**Table of outward shift of the neighbours, gap between filled and empty levels and defect formation energy for point defects in crystals that contain gallium**

For each of 13 point defects in crystals that contain gallium, the table gives outward shift of the neighbours, gap between filled and empty levels and defect formation energy. Values are results of PBEsol calculations carried out with the unnamed code.

```
crystal       crystal structure                                               defect  mean outward shift of neighbours (Å)  gap between filled and empty levels (eV)  defect formation energy (eV)
MgGaInTe4                   I-4                  In-on-Ga antisite, cell of 35 atoms                                 0.157                                      1.19                           0.1
Sc3Ga2InN6                   Cm    Sc-on-Ga antisite (site 1 of 2), cell of 24 atoms                                 0.031                                      1.14                          -3.8
MgAlGaSe4                   I-4                  Ga-on-Al antisite, cell of 35 atoms                                 0.018                                      2.14                           0.6
Al2Ga2GeO8                 C2/m  O vacancy (next to 2 Al and 1 Ge), cell of 38 atoms                                 0.018                                      2.22                           5.2
AlGaO3                      R-3                  Al-on-Ga antisite, cell of 40 atoms                                -0.050                                      4.14                          -2.9
YGaO3                       R32   O vacancy (next to 2 Ga and 2 Y), cell of 39 atoms                                -0.100                                      1.68                           5.5
InGaZnO4                    R3m  O vacancy (next to 1 Ga and 3 Zn), cell of 27 atoms                                -0.107                                      0.63                           4.3
Ga2InAsP2                  Imm2                  Ga-on-In antisite, cell of 30 atoms                                -0.135                                      0.68                          -0.3
Al4Ga3P7                    R3m           Ga vacancy (site 2 of 3), cell of 41 atoms                                -0.204                                      0.00                           4.5
Ga3SbAs2                   P3m1           Ga vacancy (site 1 of 6), cell of 47 atoms                                -0.219                                      0.00                           2.9
Al4GaInAs2P4                 C2           Al vacancy (site 4 of 4), cell of 47 atoms                                -0.282                                      0.00                           4.3
Ga3In4As7                   R3m           In vacancy (site 3 of 4), cell of 41 atoms                                -0.443                                      0.00                           2.8
SrGa2Te2Se2                Cccm                  Sr-on-Te antisite, cell of 28 atoms                                -0.469                                      0.25                           0.6
```

In general, the gap between filled and empty levels is larger where the outward shift of the neighbours is larger. The relation is a tendency, not a rule. The In-on-Ga antisite in MgGaInTe4 and the Al-on-Ga antisite in AlGaO3 do not follow this tendency. The In-on-Ga antisite in MgGaInTe4 has the larger outward shift of the neighbours (0.157 Å against -0.050 Å), but its gap between filled and empty levels (1.19 eV) is smaller than that of the Al-on-Ga antisite in AlGaO3 (4.14 eV).

One more exception is given by the Ga vacancy in Al4Ga3P7 and the Sr-on-Te antisite in SrGa2Te2Se2. Although the outward shift of the neighbours of the Ga vacancy in Al4Ga3P7 is larger (-0.204 Å compared with -0.469 Å), the gap between filled and empty levels of the Ga vacancy in Al4Ga3P7 is smaller (0.00 eV compared with 0.25 eV). Splitting the table by whether the crystals contain oxygen gives mean gaps between filled and empty levels of 2.17 eV for those 4 crystals and 0.60 eV for the others.

All defects are treated as neutral, with energies for atoms exchanged with the pure elements.